Gap between filled and empty levels and maximum atomic spin moment in point defects in crystals that contain barium, calculated values

Below are 9 point defects in crystals that contain barium. For each, the table gives gap between filled and empty levels and maximum atomic spin moment as calculated with RPBE in SIESTA 5.4.2. Structures were relaxed with PBE before these calculations.

| crystal | crystal structure | defect | gap between filled and empty levels (eV) | max. spin moment of an atom (μB) |
|---|---|---|---|---|
| BaSiN2 | Cmce | S-doped, cell of 32 atoms | 0.0 | 0.16 |
| BaBe3O4 | P-62c | Be vacancy (4-fold site), cell of 63 atoms | 0.0 | 0.36 |
| Ba2ZrHfO6 | P4/mmm | P-doped, cell of 30 atoms | 0.2 | 0.67 |
| Ba2ZrTiO6 | P4mm | N-doped, cell of 40 atoms | 0.0 | 0.70 |
| Ba2LaTaO6 | R-3 | 8.33% N | 0.5 | 0.80 |
| BaLiGaF6 | P312 | H interstitial, cell of 28 atoms | 3.7 | 0.87 |
| Ba2ZrSnO6 | Fm-3m | V-doped, cell of 40 atoms | 0.0 | 1.02 |
| BaTiO3 | R3m | Fe-doped, cell of 35 atoms | 0.0 | 3.14 |
| BaHfFe2O6 | R3 | Co-doped, cell of 30 atoms | 0.0 | 3.85 |

In this table, maximum atomic spin moment and gap between filled and empty levels show no clear relation. Co-doped BaHfFe2O6 has the largest maximum atomic spin moment in the table, 3.85 μB. S-doped BaSiN2 has the smallest maximum atomic spin moment, 0.16 μB.